## Calculated minimum direct gaps of crystals of two elements

Listed are 10 crystals of two elements together with their minimum direct gaps. The values were calculated in VASP 6.6.1 with PBE. The calculations start from structures that had already been relaxed at the PBEsol level. Unlike the other columns, the mean atomic mass is obtained from the formula alone and not from the calculations.

```
crystal  structure  minimum direct gap (eV)  mean atomic mass (u)
WO3         P6/mmm                    1.437                    58
GeO2        P6_422                    3.048                    35
In2O3       P3_121                    0.505                    56
GeO2        P3_221                    3.486                    35
TiO2          C2/c                    3.568                    27
Y2O3          R-3c                    4.688                    45
PtP2          Pa-3                    1.597                    86
ZnTe        P6_422                    0.529                    96
MgTe      wurtzite                    2.503                    76
Hf3N4        I-43d                    1.948                    84
```

In general, a higher mean atomic mass goes together with a smaller minimum direct gap in this set, although the relation is not strict. An exception is PtP2 compared with In2O3: its mean atomic mass is higher, 86 u against 56 u, yet its minimum direct gap, 1.597 eV, is larger than the 0.505 eV of In2O3. The same departure is seen for Hf3N4 relative to WO3: with 84 u against 58 u, Hf3N4 has the higher mean atomic mass, and yet its minimum direct gap (1.948 eV) is larger than that of WO3 (1.437 eV). The minimum direct gap ranges from 0.505 eV for In2O3 to 4.688 eV for Y2O3.